Sheets that contain sulfur: mean nearest-neighbour distance and in-plane Young's modulus

Below are Stillinger-Weber results for 14 sheets that contain sulfur. The calculations were run in LAMMPS 22 Jul 2025 and give the mean nearest-neighbour distance and in-plane Young's modulus of each crystal.

\begin{tabular}{lrr}
\hline
crystal & mean nearest-neighbour distance (Å) & in-plane Young's modulus (N/m) \\
\hline
Mo2SeS3 & 2.4034 & 97 \\
W2MoTe3S3 & 2.5259 & 87 \\
Mo3SeS5 & 2.3981 & 97 \\
Mo3Se5S & 2.4838 & 101 \\
Mo3Se2S4 & 2.4152 & 97 \\
WSeS & 2.4411 & 122 \\
WTeS & 2.5009 & 93 \\
Mo4Te4SeS3 & 2.5384 & 78 \\
WMo2Te3S3 & 2.5251 & 81 \\
Mo2Se3S & 2.4633 & 100 \\
MoS2 & 2.3811 & 98 \\
Mo4Te4Se3S & 2.5687 & 85 \\
Mo2Te2SeS & 2.5476 & 82 \\
W2MoS6 & 2.3842 & 114 \\
\hline
\end{tabular}

There is an inverse tendency between mean nearest-neighbour distance and in-plane Young's modulus. Crystals with a larger mean nearest-neighbour distance mostly show a lower in-plane Young's modulus. Mo3Se5S and Mo2SeS3 run against this trend. Mo3Se5S has the larger mean nearest-neighbour distance (2.4838 Å against 2.4034 Å). Yet its in-plane Young's modulus is higher, at 101 N/m against 97 N/m. Of the crystals listed, 6 contain tellurium. These have a mean in-plane Young's modulus of 84 N/m, compared with 103 N/m for the remainder.